In-plane Young's modulus and mean nearest-neighbour distance of single layers

The table below holds the in-plane Young's modulus and mean nearest-neighbour distance for 11 single layers. All values are computed with PBEsol in VASP 6.6.1.

\begin{tabular}{lrr}
\hline
crystal & in-plane Young's modulus (N/m) & mean nearest-neighbour distance (Å) \\
\hline
HfSeS & 75 & 2.568 \\
CdAsO3 & 60 & 1.860 \\
BiBrO & 87 & 2.602 \\
ZnAl2O4 & 85 & 1.796 \\
SbAsS3 & 78 & 2.594 \\
Bi & 26 & 2.969 \\
CrGaS2Br2 & 76 & 2.430 \\
PdSe2 & 48 & 2.405 \\
Mo2SeS3 & 129 & 2.409 \\
Si & 70 & 2.243 \\
PbPSe3 & 16 & 2.378 \\
\hline
\end{tabular}

I could not find a clear link between the in-plane Young's modulus and the mean nearest-neighbour distance in these data. I find the largest mean nearest-neighbour distance for Bi (2.969 Å) and the smallest mean nearest-neighbour distance for ZnAl2O4 (1.796 Å).